Calculated outward shift of the neighbours and gap between filled and empty levels of point defects in crystals that contain yttrium

The table lists the outward shift of the neighbours and gap between filled and empty levels of 13 point defects in crystals that contain yttrium, calculated with PBEsol in VASP.

```
crystal,crystal structure,defect,mean outward shift of neighbours (Å),gap between filled and empty levels (eV)
LaYTa2O8,P2,"La-on-Ta antisite (site 2 of 2), cell of 24 atoms",0.28,0.000
YTaSi2O8,I-4,"Si vacancy (site 1 of 2), cell of 23 atoms",0.26,0.041
YAgO2,P6_3/mmc,"Ag vacancy, cell of 31 atoms",0.11,0.000
Y2Se2S,P-6m2,"Se-on-S antisite, −1% biaxial strain in the (0001) plane, cell of 35 atoms",0.09,0.711
YSc2In2N5,R3m,"Y-on-Sc antisite (site 2 of 2), cell of 30 atoms",0.07,0.680
YSc4GaN6,P2/m,"N vacancy (site 4 of 4), cell of 23 atoms",0.07,0.000
NaLiY2Se4,C2/m,"Li vacancy, cell of 31 atoms",0.04,0.000
La5YO9,Cm,"O vacancy (site 9 of 9), cell of 29 atoms",0.01,0.486
Y2Sc2AlPN4,Imm2,"Sc vacancy (6-fold site), cell of 29 atoms",-0.01,0.000
YScInN3,Imm2,"Sc-on-In antisite, cell of 30 atoms",-0.07,1.004
LaYO3,P3m1,"Y-on-La antisite, +2% biaxial strain in the (0001) plane, cell of 30 atoms",-0.12,3.842
Y2TaNbO8,C2,"O vacancy (site 3 of 4), cell of 23 atoms",-0.14,0.787
La2LuYO6,P3m1,"Lu-on-La antisite (site 1 of 2), cell of 30 atoms",-0.15,3.705
```

The largest outward shift of the neighbours belongs to the La-on-Ta antisite in LaYTa2O8 (0.28 Å), the smallest outward shift of the neighbours to the Lu-on-La antisite in La2LuYO6 (-0.15 Å). A larger gap between filled and empty levels generally goes with a smaller outward shift of the neighbours. An exception: the Se-on-S antisite in Y2Se2S, with a larger gap between filled and empty levels than the Sc vacancy in Y2Sc2AlPN4 (0.711 eV against 0.000 eV), has an outward shift of the neighbours of 0.09 Å, which is larger than the -0.01 Å of the Sc vacancy in Y2Sc2AlPN4.